The table lists the band gap and mean nearest-neighbour distance of 10 films with (010) faces, calculated with vdW-DF-cx in SIESTA.

| crystal | crystal structure | film | band gap (eV) | mean nearest-neighbour distance (Å) |
|---|---|---|---|---|
| NiGe(010) | Pnma | 6.9 Å | 0.00 | 2.345 |
| NiPtSi2(010) | – | 11 Å, Si at the surface | 0.00 | 2.348 |
| Ni2Pt2Si3Ge(010) | – | 11 Å, Ge at the surface | 0.00 | 2.375 |
| AlNi2Pt2Si3(010) | – | 11 Å, Al at the surface | 0.00 | 2.359 |
| CdSb(010) | Pbca | 12.4 Å | 0.39 | 2.815 |
| Ta2O5(010) | Cmmm | 19.5 Å | 0.88 | 1.929 |
| TiSiO4(010) | Cmmm | 12.6 Å | 1.07 | 1.815 |
| ZrO2(010) | P2_1/c | 5.2 Å | 2.39 | 1.987 |
| ZnWO4(010) | P2/c | 11.6 Å | 3.00 | 1.873 |
| CaZnF4(010) | Cmmm | 14.1 Å | 4.67 | 2.085 |

A larger mean nearest-neighbour distance generally goes with a smaller band gap, although not in every case. A departure from this pattern appears for CaZnF4(010) and TiSiO4(010). The mean nearest-neighbour distance is larger for CaZnF4(010) (2.085 Å) than for TiSiO4(010) (1.815 Å), yet the band gap is larger for CaZnF4(010) (4.67 eV) than for TiSiO4(010) (1.07 eV).

Another counterexample is CdSb(010). Although its mean nearest-neighbour distance (2.815 Å) is larger than that of NiGe(010) (2.345 Å), its band gap (0.39 eV) is larger than that of NiGe(010) (0.00 eV). The mean band gap is 0.00 eV among the 4 crystals that contain nickel and 2.07 eV among the others.